Using VASP 6.6.1, BEEF-vdW calculations were carried out for 10 crystals of space group I-4. The table holds their calculated band gap, formation energy and lattice parameter a. The mean atomic mass column followed directly from each formula and was not calculated.

| crystal | band gap (eV) | mean atomic mass (u) | formation energy (eV/atom) | a (Å) |
|---|---|---|---|---|
| AlAgPbTe4 | 0.000 | 121.8 | -0.20 | 6.4679 |
| ZnCu2GeTe4 | 0.000 | 96.9 | -0.19 | 6.1443 |
| MgCdPb2P4 | 0.000 | 84.4 | -0.01 | 6.0689 |
| InTlAg2S4 | 0.000 | 82.9 | -0.32 | 6.0259 |
| MgCdSn2P4 | 0.816 | 62.3 | -0.22 | 5.9803 |
| MgBePb2As4 | 0.000 | 93.4 | -0.06 | 5.9743 |
| Hg2GeSnP4 | 0.000 | 89.6 | 0.11 | 5.9313 |
| MgCdGe2P4 | 1.215 | 50.7 | -0.22 | 5.8167 |
| MgCdSi2P4 | 1.709 | 39.6 | -0.33 | 5.7419 |
| HfTiGe2O8 | 2.573 | 41.6 | -2.42 | 4.8242 |

- The lattice parameter a was largest for AlAgPbTe4, with 6.4679 Å, and smallest for HfTiGe2O8, with 4.8242 Å.
- Crystals with a higher mean atomic mass mostly had a larger lattice parameter a as well.
- MgBePb2As4 and MgCdPb2P4 went against this tendency. MgBePb2As4 had the higher mean atomic mass (93.4 u against 84.4 u), yet its lattice parameter a (5.9743 Å) was smaller than that of MgCdPb2P4 (6.0689 Å).
- Down one group of the periodic table, the lattice parameter a rose steadily: MgCdSi2P4 5.7419 Å, MgCdGe2P4 5.8167 Å, MgCdSn2P4 5.9803 Å, MgCdPb2P4 6.0689 Å.
- Averaged over the 3 crystals that contain lead, the lattice parameter a was 6.1704 Å, against 5.7807 Å for the rest.